Band gaps of crystals of space group I4/mmm that contain silicon

Below you'll find band gaps of 6 crystals of space group I4/mmm that contain silicon, as calculated with mBJ in VASP. Structures came from an earlier relaxation with r2SCAN. Mean atomic masses are taken from the formulas rather than calculated.

```
crystal       band gap (eV)  mean atomic mass (u)
Si                    0.990                 28.09
Li2La2Si3O10          3.778                 31.53
Na2La2Si3O10          3.921                 33.41
Sr2SiO4               5.976                 38.19
Cd2SiO4               2.732                 45.27
SiPb2O4               2.429                 72.35
```

Comparing mean atomic mass with band gap across the table, I don't see a clear pattern. Sr2SiO4 has the largest band gap here (5.976 eV), and Si the smallest (0.990 eV).